The 9 point defects in crystals that contain germanium below are listed with their change in volume per atom, maximum gap near the Fermi level and distance to the site's neighbours, computed by PBE in GPAW.

```
crystal   crystal structure                      defect  change in volume (%)  max. gap near the Fermi level (eV)  mean distance to neighbours (Å)
Y2SiGeO7                 Cm   F-doped, cell of 33 atoms                 0.139                               2.872                            1.710
In2Ge2O7               C2/m                     4.76% N                 0.107                               1.003                            1.840
Si6GeC5                P31m   N-doped, cell of 36 atoms                -0.374                               1.542                            1.921
Si5GeN8                R-3m                     6.25% C                 1.063                               1.436                            1.944
Si5Ge                  P2/m                        5% B                -3.918                               0.412                            2.078
Si5Ge3C2                 C2  Sn-doped, cell of 30 atoms                 1.720                               0.615                            2.226
Si5Ge7                   Cm                     6.67% P                 0.172                               0.259                            2.423
Si5Ge3                 Cmm2                       5% Ga                 0.594                               0.363                            2.447
TiPtGe         half-Heusler  Co-doped, cell of 24 atoms                -1.884                               0.839                            2.469
```

F-doped Y2SiGeO7 has the largest maximum gap near the Fermi level in the table, 2.872 eV. The smallest is that of Si5Ge7 with 6.67% P, 0.259 eV. Crystals with a larger maximum gap near the Fermi level tend to have a smaller distance to the site's neighbours. An exception is Co-doped TiPtGe: its maximum gap near the Fermi level is larger than that of Si5Ge with 5% B (0.839 eV against 0.412 eV), yet its distance to the site's neighbours is larger (2.469 Å against 2.078 Å).